## On the effective electron mass, minimum direct gap and mean nearest-neighbour distance of crystals that contain nitrogen

The table below lists the effective electron mass, minimum direct gap and mean nearest-neighbour distance of 8 crystals that contain nitrogen, which I calculated with r2SCAN+D3(BJ) in the unnamed code. Unlike the other values, the mean atomic mass follows from the chemical formula and not from the calculations.

```
crystal   structure  electron mass (mₑ)  minimum direct gap (eV)  mean nearest-neighbour distance (Å)  mean atomic mass (u)
H4CSN2         Pnma                1.45                      3.7                                1.141                  9.51
H4CSN2      P-42_1m                1.76                      4.3                                1.141                  9.51
SeC2S2N2       Pnma                0.78                      2.6                                1.462                 27.88
Sc4In3N7       C2/m                0.54                      1.3                                2.238                 44.45
Ga6AsN5        P31m                0.15                      1.5                                1.986                 46.94
GaB5P3N3       Amm2                0.22                      0.8                                1.615                 21.56
H4CSN2       P2_1/c                1.06                      4.8                                1.142                  9.51
AgC2N3         Cmcm                0.42                      3.5                                1.333                 28.99
```

On the whole, crystals with a larger effective electron mass have a lower mean atomic mass, though the rule is not strict. Not every pair fits. For Sc4In3N7 and GaB5P3N3 the effective electron mass is 0.54 mₑ and 0.22 mₑ, the mean atomic mass 44.45 u and 21.56 u, so Sc4In3N7 has the higher mean atomic mass in spite of its larger effective electron mass.

Calculations of this kind leave open whether each of these crystals can be made. A few exist only on paper.